The table covers 7 crystals of space group Pmmm that contain fluorine. Each row gives the lattice parameter c and volume per atom as calculated with LDA in CP2K 2026.2.

\begin{tabular}{lrr}
\hline
crystal & c (Å) & volume per atom (Å³) \\
\hline
ZnCd2Br4F2 & 8.23 & 27.44 \\
Sn2INF4 & 8.38 & 22.04 \\
Sn2BrNF4 & 8.38 & 20.57 \\
Sn2NClF4 & 8.38 & 19.59 \\
Mg3HgF8 & 6.86 & 12.28 \\
Mg3CdF8 & 6.72 & 11.89 \\
Mg3ZnF8 & 6.51 & 10.85 \\
\hline
\end{tabular}

Of all entries, ZnCd2Br4F2 has the largest volume per atom (27.44 Å³), while the volume per atom of Mg3ZnF8 is smallest (10.85 Å³). There is a tendency for the lattice parameter c to be larger where the volume per atom is larger. ZnCd2Br4F2 and Sn2BrNF4 go against this: the volume per atom of ZnCd2Br4F2 is larger (27.44 Å³ against 20.57 Å³), yet its lattice parameter c is smaller (8.23 Å against 8.38 Å). The volume per atom rises steadily down the group in Mg3ZnF8 10.85 Å³, Mg3CdF8 11.89 Å³, Mg3HgF8 12.28 Å³. Of these crystals, 3 contain magnesium. Their mean volume per atom is 11.67 Å³, while the others have a mean of 22.41 Å³.

LDA volumes are usually slightly below the measured values, and the densities slightly above.